Data set: minimum direct gap and mean nearest-neighbour distance of crystals that contain zinc

SIESTA was used with PBE to calculate the minimum direct gap and mean nearest-neighbour distance of the 7 crystals that contain zinc tabulated below.

| crystal | structure | minimum direct gap (eV) | mean nearest-neighbour distance (Å) |
|---|---|---|---|
| Mg5ZnO6 | P2/m | 3.48 | 2.135 |
| Zn4Te3Se | I-42m | 1.08 | 2.589 |
| ZnCdSe2 | P3m1 | 0.78 | 2.545 |
| Zn5TeSe3S | Imm2 | 1.13 | 2.472 |
| ZnSnO3 | R-3 | 1.22 | 2.066 |
| K4ZnAsP | R3m | 0.91 | 2.896 |
| Zn2Cd2Te3Se | R3m | 0.56 | 2.646 |

The largest minimum direct gap in the table belongs to Mg5ZnO6 (3.48 eV), and the smallest to Zn2Cd2Te3Se (0.56 eV). There is a broad tendency for a larger minimum direct gap to go with a smaller mean nearest-neighbour distance. Mg5ZnO6 and ZnSnO3 go against this tendency. The minimum direct gap of Mg5ZnO6 is larger (3.48 eV compared with 1.22 eV), but its mean nearest-neighbour distance, at 2.135 Å, is larger than the 2.066 Å of ZnSnO3. Averaged over the 4 entries that contain selenium, the minimum direct gap is 0.89 eV, compared with 1.87 eV for the rest.